## Calculated maximum zone-centre phonon frequency without LO shift, bulk modulus and volume per atom of crystals of space group P3m1 that contain sulfur

This table gives the maximum zone-centre phonon frequency without LO shift, bulk modulus and volume per atom for 7 crystals of space group P3m1 that contain sulfur. The values come from calculations with PBEsol, done in VASP.

```
crystal	max. phonon at Γ, no LO shift (cm⁻¹)	bulk modulus (GPa)	volume per atom (Å³)
Zn2Cd2SeS3	331.4	64.21	22.692
MgBeCdS3	589.9	65.65	20.323
Zn2HgTe2S	264.2	50.73	27.085
CaHfS3	366.9	72.10	21.270
Cd6TeS5	295.1	56.85	26.222
BaHfS3	366.9	68.44	24.426
SrHfS3	356.6	70.33	22.670
```

The bulk modulus ranges from 50.73 GPa for Zn2HgTe2S to 72.10 GPa for CaHfS3. The table shows a link between the two properties. A higher bulk modulus mostly comes with a higher maximum zone-centre phonon frequency without LO shift. SrHfS3 and MgBeCdS3 go against this tendency. The bulk modulus of SrHfS3 is higher, 70.33 GPa against 65.65 GPa. Yet its maximum zone-centre phonon frequency without LO shift is lower, 356.6 cm⁻¹ against 589.9 cm⁻¹. The 3 crystals that contain hafnium have a mean bulk modulus of 70.29 GPa. For the others, the mean is 59.36 GPa. Consider CaHfS3 72.10 GPa, SrHfS3 70.33 GPa, BaHfS3 68.44 GPa. Only one element changes, going down its group. The bulk modulus drops each time.